## Calculated band gap and minimum optical phonon frequency for crystals of four elements

The table below lists band gap and minimum optical phonon frequency for 13 crystals of four elements, all calculated with PBEsol in VASP.

```
crystal     structure  band gap (eV)  min. optical phonon at Γ (cm⁻¹)
Sr2SnPbO6       Fm-3m          0.000                          −207.05
AlInCd2O5    P6_3/mmc          0.236                           −55.16
GaIn4As3P2        R3m          0.000                            32.93
Al4Bi2SbAs      P-42m          0.300                            42.40
La4TeSO4         Cmmm          2.336                            47.56
YGa2InN4         P3m1          0.760                            52.09
ScBiSeO2         I4mm          1.319                            53.57
CaAlCuSb2        P3m1          0.000                            54.12
Na2Li2TeSe        R3m          2.070                            56.39
Na4BN2Cl       P4/mmm          1.141                            89.75
InNiAuSn         P3m1          0.000                           101.75
Co2NiPtSi4         Pm          0.000                           119.05
Rb2NbBiO6       Fm-3m          0.168                           127.57
```

We could not find any clear link between minimum optical phonon frequency and band gap in these results. Look at ScBiSeO2 and CaAlCuSb2: with minimum optical phonon frequency at 53.57 cm⁻¹ and 54.12 cm⁻¹ they are close, yet the band gap is 1.319 eV for one and 0.000 eV for the other. As a rule, band gaps calculated with PBEsol are smaller than the measured ones. The phonon table follows the usual convention of writing imaginary frequencies as negative numbers. Any such entry means this form of the structure is not stable.